## The maximum zone-centre phonon frequency without LO shift and transverse speed of sound of crystals that contain selenium

Below are the maximum zone-centre phonon frequency without LO shift and transverse speed of sound of 15 crystals that contain selenium. None of these numbers comes from experiment. They were all calculated in SevenNet at the SevenNet-0+D3(BJ) level.

| crystal | max. phonon at Γ, no LO shift (cm⁻¹) | transverse speed of sound (km/s) |
|---|---|---|
| Mg5SeS4 (Imm2) | 352.3 | 2.9 |
| Zn5SeS4 (Imm2) | 297.4 | 2.5 |
| ZnGa2Se2S2 (Cmm2) | 301.6 | 2.2 |
| Na3AlSiSe (Ima2) | 379.9 | 2.0 |
| AlGaSe3 (Cm) | 384.6 | 2.0 |
| ZnIn2Se2S2 (Cmm2) | 292.5 | 1.9 |
| Mg2HgSeS2 (Imm2) | 327.4 | 1.8 |
| Zn2BeCdTe2Se2 (Cmm2) | 459.2 | 1.7 |
| Zn6Te5Se (C2) | 189.4 | 1.6 |
| Cd4TeSeS2 (P3m1) | 271.2 | 1.4 |
| CdSe (wurtzite) | 180.6 | 1.4 |
| Sb4Te5Se (Cm) | 169.4 | 1.4 |
| Cd2HgSeS2 (Imm2) | 275.0 | 1.3 |
| ZrHf3Se8 (P-42m) | 204.5 | 1.3 |
| ZnHg2Se3 (C2) | 218.6 | 1.2 |

For Zn2BeCdTe2Se2 the maximum zone-centre phonon frequency without LO shift is 459.2 cm⁻¹. No crystal in the table goes above that. For Sb4Te5Se it is 169.4 cm⁻¹, and none goes below. The transverse speed of sound and the maximum zone-centre phonon frequency without LO shift tend to rise together in this table. A crystal with a higher transverse speed of sound will most often have a higher maximum zone-centre phonon frequency without LO shift. A few may break the pattern. The trend does not hold for every pair. Compare Zn5SeS4 with Zn2BeCdTe2Se2. The transverse speed of sound of Zn5SeS4 is 2.5 km/s, that of Zn2BeCdTe2Se2 is 1.7 km/s. But the maximum zone-centre phonon frequency without LO shift of Zn5SeS4 is lower, at 297.4 cm⁻¹ against 459.2 cm⁻¹.